Crystals of space group P-6m2 compared by bulk modulus, Young's modulus and maximum zone-centre phonon frequency without LO shift

The table below gives the calculated bulk modulus, Young's modulus and maximum zone-centre phonon frequency without LO shift of 8 crystals of space group P-6m2, obtained with PET-OMAD-S in UPET.

```
crystal,bulk modulus (GPa),Young's modulus (GPa),"max. phonon at Γ, no LO shift (cm⁻¹)"
TaNbIr6,328.2,442,217.4
ZrNb2MoN4,287.7,381,646.5
HfTaC2,264.4,391,709.9
HfTiN2,242.9,371,680.1
TaWBC,242.2,219,713.6
TaNb4P5,178.8,258,392.3
TiAlMoC,157.8,264,680.3
HfTaCu2,136.6,60,205.4
```

Of these crystals, TaNbIr6 has the highest bulk modulus, at 328.2 GPa, whilst HfTaCu2 has the lowest bulk modulus, at 136.6 GPa. In most cases a crystal with a higher bulk modulus also has a higher Young's modulus. The tendency does not hold for TaWBC against TiAlMoC: the bulk modulus is higher for TaWBC (242.2 GPa against 157.8 GPa), whereas its Young's modulus is lower (219 GPa against 264 GPa). The 3 crystals that contain niobium have a mean bulk modulus of 264.9 GPa, against 208.8 GPa for the rest.